Values of maximum shift of a host atom, gap between filled and empty levels and outward shift of the neighbours for point defects in crystals that contain tellurium

The table below holds the maximum shift of a host atom, gap between filled and empty levels and outward shift of the neighbours of 6 point defects in crystals that contain tellurium. All values were calculated with PBE in the unnamed code.

\begin{tabular}{lrrrrr}
\hline
crystal & crystal structure & defect & max. shift of a host atom (Å) & gap between filled and empty levels (eV) & mean outward shift of neighbours (Å) \\
\hline
CdTe & zinc blende & Te vacancy, cell of 31 atoms & 0.9 & 1.04 & -0.090 \\
Li4Nb3Mn3Te2O16 & Cm & Mn-on-Li antisite (site 4 of 4), cell of 28 atoms & 0.2 & 0.02 & -0.007 \\
ZrTe5 & – & Te vacancy (next to 4 Te and 2 Zr), sheet, cell of 35 atoms & 0.2 & 0.00 & -0.080 \\
K5Te3 & I4/m & K vacancy (6-fold site), cell of 31 atoms & 0.6 & 0.00 & -0.124 \\
MgZn2CdTe4 & P-4m2 & Cd-on-Te antisite (next to 2 Cd and 2 Zn), cell of 32 atoms & 0.1 & 0.00 & 0.038 \\
Zn3Be2Te3Se2 & R3m & Be vacancy (next to 1 Se and 3 Te), cell of 29 atoms & 0.1 & 0.00 & 0.008 \\
\hline
\end{tabular}

No crystal in the table exceeds the outward shift of the neighbours of the Cd-on-Te antisite in MgZn2CdTe4 (0.038 Å), and none falls below that of the K vacancy in K5Te3 (-0.124 Å). Where the maximum shift of a host atom is larger, the outward shift of the neighbours is mostly smaller. A counterexample is the Te vacancy in CdTe, whose maximum shift of a host atom of 0.9 Å is larger than the 0.6 Å of the K vacancy in K5Te3, while its outward shift of the neighbours, -0.090 Å, is larger than the -0.124 Å found for the K vacancy in K5Te3.